We computed the density and volume per atom of 7 crystals that contain bismuth with r2SCAN+rVV10 in the unnamed code. The values are listed below. Unlike the other columns, the mean atomic mass does not come from the calculations but simply from the formula.

```
crystal,structure,density (g/cm³),mean atomic mass (u),volume per atom (Å³)
Bi2Te3,tetradymite,7.60,160,35.01
Bi2Te2Se,R-3m,7.57,150,32.98
CaBi2,Cmcm,8.30,153,30.56
Bi2Se3,tetradymite,7.49,131,29.02
BBi,zinc blende,8.93,110,20.45
BBi,CsCl type,9.66,110,18.89
BBi,NiAs type,9.89,110,18.45
```

Among the crystals in the table, Bi2Te3 has the largest volume per atom (35.01 Å³) and BBi (NiAs type) has the smallest volume per atom (18.45 Å³). In most cases, a larger volume per atom goes together with a higher mean atomic mass. The trend does not hold for Bi2Te2Se and CaBi2. Although Bi2Te2Se has the larger volume per atom of the two (32.98 Å³ against 30.56 Å³), its mean atomic mass is lower than that of CaBi2 (150 u against 153 u). If the table is split into the 3 crystals that contain boron and the others, the mean volume per atom is 19.26 Å³ for the first group and 31.89 Å³ for the second.